Calculations with SevenNet-l3i5 in SevenNet gave the surface energy and mean nearest-neighbour distance of 14 films that contain oxygen, which the table reports.

```
crystal           crystal structure    film  surface energy (J/m²)  mean nearest-neighbour distance (Å)
VSnO4(100)                     Cmmm   9.7 Å                   1.14                                 1.95
HfO2(100)                    Pca2_1   7.9 Å                   1.09                                 2.00
Si2CSO(010)                      Cc  12.3 Å                   1.08                                 1.78
Ba2LaTaO6(010)                 C2/m  12.1 Å                   0.94                                 2.17
ScGa2InO6(10-10)              P-3m1  11.5 Å                   0.92                                 1.98
GaInO3(10-10)              P6_3/mmc  11.5 Å                   0.90                                 1.99
ZrGeO4(001)                  I4_1/a  10.5 Å                   0.89                                 1.85
Li2NbBiO6(11-20)                R-3   7.9 Å                   0.87                                 1.96
Ca3Cu2Cl2O4(101)             I4/mmm  11.5 Å                   0.75                                 2.23
BaO(110)                  rock salt   7.9 Å                   0.59                                 2.51
CuO(101)                   P4_2/mmc   7.7 Å                   0.59                                 1.87
TiTaO4(010)                    Cmmm  13.5 Å                   0.52                                 1.98
TiZnO3(0001)                    R-3  14.1 Å                   0.46                                 1.91
RbO(100)                       Immm   8.3 Å                   0.35                                 2.12
```

The surface energy and the mean nearest-neighbour distance appear unrelated in these data. Of all entries, VSnO4(100) has the highest surface energy (1.14 J/m²) and RbO(100) the lowest surface energy (0.35 J/m²).